For 10 crystals that contain cadmium, we calculated the band gaps with MS2, using GPAW, and the results are collected in the table below. The calculations start from structures that had already been relaxed with PBEsol. The mean atomic mass is included for reference and is obtained from the formula alone, not from the calculations.

| crystal | mean atomic mass (u) | band gap (eV) |
|---|---|---|
| LiCdN (half-Heusler) | 44.5 | 0.000 |
| Zn3CdO4 (P-43m) | 46.6 | 0.294 |
| Cd2SiGeN4 (P3m1) | 47.7 | 0.000 |
| ZnCdW2O8 (P2) | 56.1 | 3.046 |
| In2CdO4 (Imma) | 58.0 | 0.275 |
| ZnCdSe2 (P-4m2) | 83.9 | 1.180 |
| ZnCd2Se3 (I-4m2) | 87.9 | 1.077 |
| ZnCdTe2 (I-42d) | 108.2 | 1.246 |
| ZrCdAu6Se6 (R3) | 132.8 | 0.579 |
| CdAu (CsCl type) | 154.7 | 0.000 |

The mean atomic mass does not follow the band gap in any evident way across this set.